This table collects calculated effective hole mass, minimum direct gap and formation energy for 12 crystals of four elements. The calculations used PBE and were carried out in VASP. No calculation is needed for the mean atomic mass, which is fixed by the formula.

```json
[
  {"crystal": "AlGaAg2Se4", "structure": "I-4", "mean atomic mass (u)": 78.5, "hole mass (mₑ)": 0.24, "minimum direct gap (eV)": 0.6, "formation energy (eV/atom)": -0.5369},
  {"crystal": "ZrSn2PbO6", "structure": "P4/mmm", "mean atomic mass (u)": 63.2, "hole mass (mₑ)": 0.48, "minimum direct gap (eV)": 1.3, "formation energy (eV/atom)": -1.5113},
  {"crystal": "ScAlGa2N4", "structure": "P3m1", "mean atomic mass (u)": 33.4, "hole mass (mₑ)": 0.57, "minimum direct gap (eV)": 2.4, "formation energy (eV/atom)": -0.9440},
  {"crystal": "Al3Ga3In2N8", "structure": "Pm", "mean atomic mass (u)": 39.5, "hole mass (mₑ)": 0.58, "minimum direct gap (eV)": 1.0, "formation energy (eV/atom)": -0.6027},
  {"crystal": "Sr3CaNb2O9", "structure": "P-3m1", "mean atomic mass (u)": 42.2, "hole mass (mₑ)": 1.62, "minimum direct gap (eV)": 3.0, "formation energy (eV/atom)": -2.9460},
  {"crystal": "Zn2CdHgTe4", "structure": "Cm", "mean atomic mass (u)": 119.3, "hole mass (mₑ)": 0.11, "minimum direct gap (eV)": 0.3, "formation energy (eV/atom)": -0.3670},
  {"crystal": "Sc2Al3GaN6", "structure": "P4mm", "mean atomic mass (u)": 27.1, "hole mass (mₑ)": 0.31, "minimum direct gap (eV)": 0.7, "formation energy (eV/atom)": -1.1337},
  {"crystal": "Li3AgB4C4", "structure": "P2/m", "mean atomic mass (u)": 18.3, "hole mass (mₑ)": 0.35, "minimum direct gap (eV)": 0.8, "formation energy (eV/atom)": -0.2037},
  {"crystal": "Lu2ZrS2N2", "structure": "P-6m2", "mean atomic mass (u)": 76.2, "hole mass (mₑ)": 0.26, "minimum direct gap (eV)": 1.2, "formation energy (eV/atom)": -1.4758},
  {"crystal": "Sc4Al3InN8", "structure": "C2/m", "mean atomic mass (u)": 30.5, "hole mass (mₑ)": 0.46, "minimum direct gap (eV)": 1.5, "formation energy (eV/atom)": -1.2799},
  {"crystal": "Ba2H3S6N", "structure": "P-62m", "mean atomic mass (u)": 40.3, "hole mass (mₑ)": 4.18, "minimum direct gap (eV)": 0.8, "formation energy (eV/atom)": -0.6302},
  {"crystal": "Y2Sc2Al3N7", "structure": "R-3m", "mean atomic mass (u)": 31.9, "hole mass (mₑ)": 0.41, "minimum direct gap (eV)": 1.3, "formation energy (eV/atom)": -1.3837}
]
```

Of the crystals in the table, Sr3CaNb2O9 has the largest minimum direct gap, at 3.0 eV, and Zn2CdHgTe4 has the smallest minimum direct gap, at 0.3 eV. The minimum direct gap mostly decreases as the formation energy increases, with some exceptions. The tendency does not hold for ScAlGa2N4 and Lu2ZrS2N2. Although ScAlGa2N4 has a higher formation energy (−0.9440 eV/atom against −1.4758 eV/atom), its minimum direct gap is larger (2.4 eV against 1.2 eV).